### Crystals that contain vanadium compared by longitudinal speed of sound, elastic constant C44 and formation energy

Here we look at 15 crystals that contain vanadium. For each one, the longitudinal speed of sound, elastic constant C44 and formation energy were computed with MACE-MPA-0, using MACE 0.3.16, and the results are collected in the table.

\begin{tabular}{lrrr}
\hline
crystal & longitudinal speed of sound (km/s) & C44 (GPa) & formation energy (eV/atom) \\
\hline
Ti4VCN4 (R3m) & 9.19 & 181 & -1.4889 \\
TaNbVC3 (I4mm) & 7.83 & 154 & -0.5197 \\
HfV2CN2 (P3m1) & 7.01 & 153 & -1.0244 \\
VGaC2 (R3m) & 6.98 & 48 & 0.2862 \\
ZrVAl6 (P4/mmm) & 6.83 & 79 & -0.3021 \\
NbVC (P3m1) & 6.82 & 44 & -0.4719 \\
VWN2 (P-6m2) & 6.81 & 133 & -0.6187 \\
TaNb4VN6 (P-6) & 6.65 & 72 & -0.9184 \\
TaV2N3 (P-6m2) & 6.39 & 60 & -0.9631 \\
V6FeGe (Pm-3) & 6.14 & 73 & -0.2354 \\
V3Co2NiSi3 (P3m1) & 6.12 & 56 & -0.2425 \\
HfVN2 (P4/mmm) & 6.11 & 83 & -1.4007 \\
TaVC (P3m1) & 5.99 & 78 & -0.5637 \\
ScVMnCo (P4mm) & 5.56 & 38 & -0.1674 \\
VPtSi (half-Heusler) & 5.10 & 61 & -0.4624 \\
\hline
\end{tabular}

For formation energy, the table runs from -1.4889 eV/atom for Ti4VCN4 up to 0.2862 eV/atom for VGaC2. There is a tendency here, though not a strict law. A higher formation energy generally goes with a lower elastic constant C44. ZrVAl6 and TaV2N3 run against this tendency. ZrVAl6 has the higher formation energy of the two (-0.3021 eV/atom and -0.9631 eV/atom), while its elastic constant C44 is higher (79 GPa and 60 GPa). Splitting the table helps here. Crystals that contain nitrogen, 6 in all, average -1.0690 eV/atom in formation energy, and the rest average -0.2977 eV/atom.